I ran PBEsol calculations in VASP 6.6.1 for 9 crystals of four elements, and the table gives the minimum direct gap and effective electron mass that came out of them. All structures come from an earlier relaxation with LDA. Unlike the other columns, the mean atomic mass follows from the formula alone.

| crystal | minimum direct gap (eV) | electron mass (mₑ) | mean atomic mass (u) |
|---|---|---|---|
| Cd2GeSnO6 (R3) | 1.62 | 0.19 | 51.22 |
| YSc2In2N5 (Imm2) | 0.92 | 0.27 | 47.85 |
| YSc2Al2N5 (Imm2) | 0.81 | 0.28 | 30.28 |
| YSc2Ga2N5 (Imm2) | 0.92 | 0.29 | 38.83 |
| Mg2GeSnO6 (R3) | 3.63 | 0.32 | 33.59 |
| InPb2SbO6 (P4/mmm) | 1.73 | 0.33 | 74.70 |
| Sr2HfPbO6 (I4/m) | 2.70 | 0.41 | 65.69 |
| BaSrHf2O6 (P4/mmm) | 3.86 | 0.45 | 67.79 |
| BaSrZr2O6 (P4/mmm) | 3.48 | 0.47 | 50.34 |

On the whole, the minimum direct gap is larger where the effective electron mass is larger, though not in every case. The tendency does not hold for YSc2Al2N5 and Cd2GeSnO6. The effective electron mass of YSc2Al2N5 is 0.28 mₑ and that of Cd2GeSnO6 is 0.19 mₑ, but the minimum direct gap of YSc2Al2N5, 0.81 eV, is smaller than the 1.62 eV of Cd2GeSnO6. The effective electron mass ranges from 0.19 mₑ for Cd2GeSnO6 to 0.47 mₑ for BaSrZr2O6.